### Computed maximum gap near the Fermi level, change in volume per atom and distance to the site's neighbours for point defects in crystals that contain tin

We worked through 16 point defects in crystals that contain tin in the unnamed plane-wave code, computing the maximum gap near the Fermi level, change in volume per atom and distance to the site's neighbours of each with r2SCAN, and the results went into the table below.

| crystal | crystal structure | defect | max. gap near the Fermi level (eV) | change in volume (%) | mean distance to neighbours (Å) |
|---|---|---|---|---|---|
| SiGeSnN4 | P2_1/m | 25% B | 1.848 | -3.8 | 1.61 |
| Sr2SnO4 | Cmce | Ge-doped, cell of 28 atoms | 3.563 | -3.3 | 1.92 |
| BaSnO3 | cubic perovskite | Ga-doped, cell of 40 atoms | 1.695 | -0.9 | 2.04 |
| Ba2SnO4 | I4/mmm | Nb-doped, cell of 35 atoms | 3.384 | 0.1 | 2.07 |
| SnPb3O6 | R-3 | 16.7% In | 1.188 | -1.8 | 2.19 |
| Cu4SnP10 | R3m | 10% Ge | 0.237 | 2.3 | 2.35 |
| Sn3N4 | P6_3/m | Ge-doped, cell of 28 atoms | 0.358 | 5.3 | 2.39 |
| Cd2Sn2AsP3 | C2 | Al-doped, cell of 32 atoms | 0.552 | -0.7 | 2.42 |
| SnS2 | Fd-3m | Ge-doped, cell of 48 atoms | 1.389 | -1.0 | 2.44 |
| SnO2 | rutile | 6.25% Se | 0.833 | 6.0 | 2.46 |
| Cu2ZnSnSe4 | I-42m | Au-doped, cell of 32 atoms | 0.346 | 1.5 | 2.58 |
| ZnSnAs2 | I-42d | Cd-doped, cell of 32 atoms | 0.255 | 1.5 | 2.61 |
| IrSnSe | P2_1/c | Al-doped, cell of 36 atoms | 0.515 | -0.8 | 2.63 |
| Ag2HgSnSe2S2 | C2 | 12.5% Au | 0.437 | -0.4 | 2.74 |
| SnS | Pnma | Ge-doped, cell of 32 atoms | 0.533 | -1.1 | 2.76 |
| Ga4SnSb2Te | I-42m | Cl-doped, cell of 32 atoms | 0.290 | 0.5 | 2.81 |

Ge-doped Sr2SnO4 stood out with the largest maximum gap near the Fermi level of the set, 3.563 eV, and Cu4SnP10 with 10% Ge with the smallest maximum gap near the Fermi level, 0.237 eV. There was a rough trend the other way round: a larger maximum gap near the Fermi level tended to come with a smaller change in volume per atom.

Take Nb-doped Ba2SnO4 and Ge-doped SnS. Nb-doped Ba2SnO4 had a larger maximum gap near the Fermi level (3.384 eV vs. 0.533 eV) but a larger change in volume per atom (0.1 % vs. -1.1 %), which went against the trend. We saw the same thing again with SnO2 with 6.25% Se and Cl-doped Ga4SnSb2Te. Of the two, SnO2 with 6.25% Se had the larger maximum gap near the Fermi level (0.833 eV versus 0.290 eV), and still it had the larger change in volume per atom, 6.0 % versus 0.5 %. Averaged over the 5 crystals that contain oxygen, the maximum gap near the Fermi level came to 2.133 eV, and over the rest to 0.615 eV.